# Table of density and volume per atom for crystals that contain boron

This table gives calculated values of the density and volume per atom for 17 crystals that contain boron, obtained with PBE+D3(BJ) in Quantum ESPRESSO. Unlike the calculated properties, the mean atomic mass requires nothing beyond the formula.

```
crystal            mean atomic mass (u)  density (g/cm³)  volume per atom (Å³)
AlB3As4 (Pmm2)                     44.9              3.9                 19.07
InB3P2N2 (P2_1/m)                  29.7              3.6                 13.50
AlB2Sb3 (P-3m1)                    69.0              5.6                 20.45
B3SbN4 (Pmm2)                      26.3              3.3                 13.19
GaB3PN3 (Pmm2)                     21.9              3.1                 11.79
AlB2Sb3 (P-6m2)                    69.0              5.2                 21.91
AlB3P2N2 (Pmm2)                    18.7              2.3                 13.22
AlB2N3 (P-6m2)                     15.1              2.3                 10.68
Al2B2AsPN2 (Pmm2)                  26.2              3.0                 14.51
B6SbN5 (Amm2)                      21.4              3.4                 10.42
AlB2N3 (P-3m1)                     15.1              2.3                 10.79
B2AsN (Cmm2)                       27.6              3.3                 13.75
AlB2As3 (P-3m1)                    45.6              4.6                 16.27
InB3P2N2 (Pmm2)                    29.7              3.4                 14.31
B7SbN8 (Pmm2)                      19.3              3.2                 10.05
AlB2P3 (P-6m2)                     23.6              2.5                 15.37
AlB2P3 (P-3m1)                     23.6              2.6                 15.14
```

- Of the crystals listed, AlB2Sb3 (P-6m2) has the largest volume per atom, 21.91 Å³, and B7SbN8 has the smallest, 10.05 Å³.
- Sorted by volume per atom, the crystals fall roughly into the same order by mean atomic mass. A larger volume per atom usually comes with a higher mean atomic mass.
- AlB2P3 (P-6m2) and InB3P2N2 (P2_1/m) run against this tendency. Although the volume per atom of AlB2P3 (P-6m2) is larger, 15.37 Å³ as against 13.50 Å³, its mean atomic mass (23.6 u) is lower than that of InB3P2N2 (P2_1/m) (29.7 u).